## Results for films with (010) faces, electron affinity, surface energy, ionisation energy and mean nearest-neighbour distance

This table covers 11 films with (010) faces. For each, the electron affinity, surface energy, ionisation energy and mean nearest-neighbour distance were computed with r2SCAN. VASP 6.6.1 was used.

| crystal | crystal structure | film | electron affinity (eV) | surface energy (J/m²) | ionisation energy (eV) | mean nearest-neighbour distance (Å) |
|---|---|---|---|---|---|---|
| GeSnO4(010) | Cmmm | 13.3 Å | 6.18 | 1.292 | 7.7 | 1.927 |
| Sc4AlN5(010) | Immm | 8.9 Å | 3.03 | 1.240 | 3.8 | 2.150 |
| Al2In2BP5(010) | Cm | 5.8 Å | 4.88 | 0.839 | 5.5 | 2.220 |
| Ga3InAs2P2(010) | Cm | 8.0 Å | 3.94 | 0.730 | 5.4 | 2.385 |
| Al4GaSb4As(010) | Cm | 8.7 Å | 4.05 | 0.646 | 5.1 | 2.569 |
| AlIn2As2P(010) | Imm2 | 12.5 Å | 3.78 | 0.607 | 5.2 | 2.491 |
| PbSO3(010) | P2_1/m | 8.0 Å | 3.30 | 0.491 | 6.2 | 1.728 |
| Mg3SnPb2Se6(010) | C2/m | 12.4 Å | 3.26 | 0.428 | 4.4 | 2.677 |
| Na2SeO4(010) | Fddd | 5.2 Å | 2.69 | 0.331 | 7.2 | 1.848 |
| Tl3AsSe2S(010) | Cm | 4.8 Å | 2.46 | 0.228 | 4.7 | 2.585 |
| KCSN(010) | Pbcm | 9.9 Å | 1.46 | 0.214 | 6.2 | 1.706 |

Of all entries, the surface energy of GeSnO4(010) is highest (1.292 J/m²). That of KCSN(010) is lowest (0.214 J/m²). A tendency is seen between electron affinity and surface energy. Where the electron affinity is larger, the surface energy is mostly higher too. One exception is Al4GaSb4As(010) compared with Sc4AlN5(010): Al4GaSb4As(010) has the larger electron affinity of the two (4.05 eV against 3.03 eV), yet its surface energy is lower (0.646 J/m² against 1.240 J/m²). The crystals that contain sulfur number 3. A mean surface energy of 0.311 J/m² is found for them, against 0.764 J/m² for the rest.